## Minimum direct gap and ionisation energy calculated for films that contain tin

For this part of the report, 7 films that contain tin were calculated with vdW-DF-cx in SIESTA, and their minimum direct gap and ionisation energy are given in the table. For the geometry, structures that had previously been relaxed with PBEsol were used.

| crystal | crystal structure | film | minimum direct gap (eV) | ionisation energy (eV) |
|---|---|---|---|---|
| SnPbSeS(11-20) | R3m | 4.2 Å | 1.483 | 4.63 |
| SnC(11-20) | wurtzite | 3.5 Å, H-capped | 4.229 | 5.49 |
| CdSnO3(0001) | R-3 | 10.0 Å | 1.703 | 6.39 |
| Cs2SnBr6(111) | Fm-3m | 6.2 Å | 1.758 | 6.07 |
| SnPb4Se5(110) | I4/mmm | 12.1 Å | 0.802 | 4.25 |
| Cs2SnCl6(110) | Fm-3m | 7.3 Å | 2.869 | 7.09 |
| RbSn3(0001) | P6_3/mmc | 10.7 Å | 0.391 | 3.35 |

At the top end, the ionisation energy of Cs2SnCl6(110) was 7.09 eV. At the bottom end was RbSn3(0001), with an ionisation energy of 3.35 eV. Crystals with a higher ionisation energy tended to have a larger minimum direct gap as well. The trend was broken by CdSnO3(0001) and SnC(11-20): although the ionisation energy of CdSnO3(0001) (6.39 eV) was higher than that of SnC(11-20) (5.49 eV), its minimum direct gap (1.703 eV) was smaller than that of SnC(11-20) (4.229 eV).